The table below gives the effective electron mass and band gap of 10 crystals that contain silicon, calculated with LDA in SIESTA. Each structure had already been relaxed with PBEsol, and these calculations were performed on the resulting geometries. The mean atomic mass is not a calculated result but follows directly from the chemical formula. With LDA, calculated band gaps tend to come out smaller than those measured.

| crystal | structure | mean atomic mass (u) | electron mass (mₑ) | band gap (eV) |
|---|---|---|---|---|
| Si3Ge2 | R3m | 45.90 | 0.3 | 0.37 |
| Si4SnC5 | I-4m2 | 29.11 | 0.3 | 1.07 |
| SnSiO4 | I-4m2 | 35.13 | 0.3 | 1.82 |
| HfSiGe2O8 | Pmmm | 39.99 | 0.3 | 1.28 |
| MgZnSi2N4 | Pc | 25.24 | 0.3 | 3.72 |
| MgZnSi2O6 | Cm | 24.18 | 0.4 | 3.34 |
| SiO2 | P3_121 | 20.03 | 0.6 | 5.60 |
| SiO2 | P4_32_12 | 20.03 | 0.6 | 5.53 |
| HfSi2C3 | P3m1 | 45.12 | 0.7 | 0.96 |
| HfSiO4 | Fmmm | 45.10 | 1.1 | 4.49 |

The band gap ranges from 0.37 eV for Si3Ge2 up to 5.60 eV for SiO2 (P3_121). The mean atomic mass and the band gap broadly move in opposite directions: entries whose mean atomic mass is higher mostly have a band gap that is smaller. An exception is HfSiO4 compared with Si4SnC5: although the mean atomic mass of HfSiO4 is higher (45.10 u against 29.11 u), its band gap is larger (4.49 eV against 1.07 eV). HfSi2C3 and HfSiO4 have almost the same mean atomic mass (45.12 u and 45.10 u) but a clearly different band gap (0.96 eV and 4.49 eV).